Calculations with SIESTA at the PBEsol level supply the effective hole mass, lattice parameter a, band gap and density of the 6 crystals of space group R-3 that contain oxygen assembled in the table.

| crystal | hole mass (mₑ) | a (Å) | band gap (eV) | density (g/cm³) |
|---|---|---|---|---|
| Li8HfO6 | 1.2 | 5.4785 | 5.36 | 4.10 |
| ZrCdB2O6 | 1.2 | 4.9181 | 4.01 | 4.91 |
| Ca2ScBiO6 | 1.5 | 5.7119 | 1.86 | 5.32 |
| CaLa2SiO6 | 1.5 | 5.6533 | 4.21 | 5.98 |
| Sr2LaTaO6 | 2.8 | 6.0502 | 3.57 | 6.51 |
| TaNbAg2O6 | 1.7 | 5.4936 | 1.33 | 8.14 |

Taken together, the entries show the effective hole mass growing with the density in most cases, so that a higher density mostly goes with a larger effective hole mass. One departure from the trend concerns TaNbAg2O6 and Sr2LaTaO6. Although the density of TaNbAg2O6 is higher, at 8.14 g/cm³ compared with 6.51 g/cm³, its effective hole mass is smaller, 1.7 mₑ against 2.8 mₑ.

It is well known that PBEsol tends to give band gaps smaller than those measured. Whether all of these crystals can be made is not something calculations of this kind can settle, and some of them exist only on paper.